The following table contains minimum direct gap and energy above the bulk for 8 single layers. The values were calculated with VASP 6.6.1 at the rev-vdW-DF2 level.

<table>
<tr><th>crystal</th><th>minimum direct gap (eV)</th><th>energy above the bulk (J/m²)</th></tr>
<tr><td>SrPbPI</td><td>1.123</td><td>0.445</td></tr>
<tr><td>W2TeSe3</td><td>1.448</td><td>0.371</td></tr>
<tr><td>In2Te5</td><td>1.275</td><td>0.317</td></tr>
<tr><td>ZnSnSeS</td><td>2.047</td><td>0.287</td></tr>
<tr><td>ZrSn2S6</td><td>1.315</td><td>0.286</td></tr>
<tr><td>AlInTeSe</td><td>2.014</td><td>0.262</td></tr>
<tr><td>AlIn2Se3</td><td>1.994</td><td>0.253</td></tr>
<tr><td>La2GeI2</td><td>0.397</td><td>0.207</td></tr>
</table>

Of all entries, the minimum direct gap is largest for ZnSnSeS (2.047 eV) and smallest for La2GeI2 (0.397 eV). The minimum direct gap and the energy above the bulk do not appear to be related in any clear way here. For the 4 crystals that contain selenium, the minimum direct gap averages 1.876 eV, whereas the remaining crystals average 1.027 eV.